Calculations with SevenNet-0+D3(BJ) in SevenNet supplied the longitudinal speed of sound and mean nearest-neighbour distance shown here for 10 crystals that contain cadmium. Only the formula is needed for the mean atomic mass, so it is not a result of the calculations.

```
crystal	structure	longitudinal speed of sound (km/s)	mean nearest-neighbour distance (Å)	mean atomic mass (u)
ZrCdO3	R3c	6.2	2.1100	50
ZnCdSiGeO6	R3	6.2	1.8764	37
Cd2SiGeO6	R3	6.1	1.9026	42
CdTiO3	R3c	5.8	1.9458	42
ZnBe2Cd3O6	P1	5.3	1.8251	43
Cd4SiSnO8	F-43m	5.3	1.9557	52
ZnCd2O3	Cmc2_1	4.8	2.0610	56
Mg3ZnCd2Se6	P1	4.0	2.5376	70
Cd2HgF6	C2/c	3.8	2.3584	60
CdSe3C	R-3c	3.4	2.0453	72
```

Mean longitudinal speed of sound: 5.7 km/s for the 7 crystals that contain oxygen, 3.7 km/s for the others. Longitudinal speed of sound and mean atomic mass tend to move in opposite directions here: where the longitudinal speed of sound is higher, the mean atomic mass is usually lower. Consider ZrCdO3 and CdTiO3. Although the longitudinal speed of sound of ZrCdO3 is higher (6.2 km/s against 5.8 km/s), its mean atomic mass is higher: 50 u against 42 u.